I ran PBEsol calculations in VASP 6.6.1 for 11 point defects in crystals that contain carbon. The table gives their maximum shift of a host atom and outward shift of the neighbours.

```
crystal    crystal structure                                                      defect  max. shift of a host atom (Å)  mean outward shift of neighbours (Å)
HfC              zinc blende                                Hf vacancy, cell of 31 atoms                          0.341                                 0.341
SiGeC                   P3m1  Si-on-C antisite (next to 1 Ge and 3 Si), cell of 24 atoms                          0.262                                 0.243
ZrHfAl4C5                R3m           Hf-on-Al antisite (site 2 of 4), cell of 33 atoms                          0.138                                 0.088
Hf3C2N                I4/mmm                                 C vacancy, cell of 29 atoms                          0.106                                 0.078
Hf2TaC3                 Immm                   C vacancy (site 1 of 2), cell of 29 atoms                          0.099                                 0.075
Ti5CN4                  C2/m          Ti vacancy (next to 2 C and 4 N), cell of 29 atoms                          0.098                                 0.066
WC                   WC type                                 C vacancy, cell of 35 atoms                          0.026                                 0.017
Hf2Mo2C3                 R3m                   C vacancy (site 1 of 3), cell of 27 atoms                          0.151                                −0.043
SiPbC2                  P3m1                  Pb vacancy (site 2 of 3), cell of 35 atoms                          0.162                                −0.080
Si2GeC                    Pm         C vacancy (next to 3 Ge and 1 Si), cell of 31 atoms                          1.529                                −0.207
Na2PdC2                P-3m1                                 C vacancy, cell of 29 atoms                          0.873                                −0.793
```

Maximum shift of a host atom and outward shift of the neighbours don't seem to be related here in any clear way. For maximum shift of a host atom, the C vacancy in Si2GeC is at the top with 1.529 Å. The C vacancy in WC is at the bottom with 0.026 Å.